## Crystals of space group P6_3/mmc: elastic constant C44, volume per atom and elastic constant C12

The elastic constant C44, volume per atom and elastic constant C12 of 11 crystals of space group P6_3/mmc follow. They were calculated with the unnamed code, using PBEsol. The mass column needs no calculation. The formula fixes it.

| crystal | mean atomic mass (u) | C44 (GPa) | volume per atom (Å³) | C12 (GPa) |
|---|---|---|---|---|
| TiRe2 | 140.10 | 63 | 15.904 | 246.0 |
| RbTlTe2 | 136.26 | 9 | 36.336 | 27.1 |
| Sn | 118.71 | 18 | 34.893 | 29.4 |
| WN | 98.92 | 242 | 9.976 | 258.9 |
| Nb2RuC | 74.72 | 61 | 13.540 | 202.3 |
| Ge | 72.63 | 38 | 22.832 | 36.8 |
| Nb2AlC | 56.20 | 150 | 14.317 | 98.3 |
| NbMoN2 | 54.22 | 276 | 10.222 | 189.7 |
| V4SiC3 | 33.49 | 198 | 9.899 | 162.6 |
| NaLiS2 | 23.51 | 2 | 18.715 | 42.9 |
| CaLi2 | 17.99 | 7 | 27.147 | 11.6 |

WN has the highest elastic constant C12 in the table, 258.9 GPa. CaLi2 has the lowest elastic constant C12, 11.6 GPa. In most cases a higher elastic constant C12 goes with a smaller volume per atom. This is a tendency, not a law. Compare TiRe2 and V4SiC3. The elastic constant C12 of TiRe2 is higher: 246.0 GPa against 162.6 GPa. But its volume per atom is larger: 15.904 Å³ against 9.899 Å³.